Crystals that contain titanium: mean nearest-neighbour distance, bulk modulus and shear modulus

For 12 crystals that contain titanium I have computed the mean nearest-neighbour distance, bulk modulus and shear modulus with r2SCAN+D3(BJ), using the unnamed plane-wave code. The results are collected in the table below.

| crystal | structure | mean nearest-neighbour distance (Å) | bulk modulus (GPa) | shear modulus (GPa) |
|---|---|---|---|---|
| TiSn2Te2S4 | C2/m | 2.5786 | 26 | 17.2 |
| Ti3Te4S2 | P1 | 2.5689 | 32 | 16.5 |
| TiSn2TeSeS4 | Cm | 2.5458 | 31 | 18.9 |
| Ti3TeS5 | Cm | 2.4569 | 40 | 23.6 |
| BaSrHfTiO6 | Pmm2 | 2.1141 | 160 | 100.1 |
| Ba2TiSiO6 | Fm-3m | 2.0482 | 199 | 130.5 |
| TiCd2SiO6 | Fm-3m | 1.9496 | 235 | 113.8 |
| TiO2 | rutile | 1.9447 | 240 | 119.5 |
| TiO2 | I4_1/amd | 1.9287 | 201 | 62.3 |
| ZrHfTiGeO8 | P2 | 1.9220 | 196 | 55.0 |
| MgTiO3 | R-3 | 1.8959 | 184 | 97.6 |
| TiSiO4 | Cmmm | 1.8161 | 275 | 162.3 |

The highest bulk modulus in the table belongs to TiSiO4 and the lowest to TiSn2Te2S4. Looking down the table, I see that the crystals with a higher bulk modulus mostly show a higher shear modulus too.

I note an exception in TiCd2SiO6 and Ba2TiSiO6. Although TiCd2SiO6 has a higher bulk modulus (235 GPa) than Ba2TiSiO6 (199 GPa), its shear modulus of 113.8 GPa is lower than the 130.5 GPa found for Ba2TiSiO6. Likewise, TiO2 (I4_1/amd) has a higher bulk modulus than BaSrHfTiO6, at 201 GPa against 160 GPa, while its shear modulus of 62.3 GPa is nonetheless lower than the value of 100.1 GPa for BaSrHfTiO6. I find Ba2TiSiO6 and ZrHfTiGeO8 almost equal in bulk modulus (199 GPa and 196 GPa), yet far apart in shear modulus (130.5 GPa and 55.0 GPa). The 4 crystals that contain sulfur have a mean bulk modulus of 32 GPa, the others one of 211 GPa. Some of these crystals exist only on paper, and calculations of this kind cannot settle whether all of them can be made.